# Results for crystals of space group R3m: elastic constant C11 and Young's modulus

Using LAMMPS 22 Jul 2025 with EAM, we calculated the elastic constant C11 and Young's modulus of 12 crystals of space group R3m. The table summarizes the values. The calculations do not establish that every crystal here can be made, and a few exist only on paper.

```
crystal      C11 (GPa)  Young's modulus (GPa)
Co2Ni3Cu2          279                  183.8
Co3Ni3Pt           286                  169.3
AlCoPt2            308                  165.2
FeNi2Cu            264                  158.6
CoNi4Pd8Pt3        300                  157.8
Fe2Co3Pt3          288                  155.2
Fe2CoNi2Pt3        272                  143.8
Fe4CoNiPd2         275                  141.4
Fe2Co3Ni2Pt        263                  141.0
CoCu2Pt2           275                  136.5
Al2CuAg            166                   95.7
CoCu2Ag            183                   90.5
```

In most cases, a higher Young's modulus goes together with a higher elastic constant C11. Compare Co2Ni3Cu2 and CoNi4Pd8Pt3: the Young's modulus is higher for Co2Ni3Cu2 (183.8 GPa as opposed to 157.8 GPa), yet the elastic constant C11 of Co2Ni3Cu2 is lower, at 279 GPa against 300 GPa. In the comparison of FeNi2Cu with Fe4CoNiPd2, the tendency is broken as well. The Young's modulus is 158.6 GPa for FeNi2Cu and 141.4 GPa for Fe4CoNiPd2, so FeNi2Cu has the higher Young's modulus. The elastic constant C11 of FeNi2Cu is still lower, with 264 GPa against 275 GPa. At the upper end of the elastic constant C11 values is AlCoPt2, with 308 GPa. At the lower end is Al2CuAg, with 166 GPa.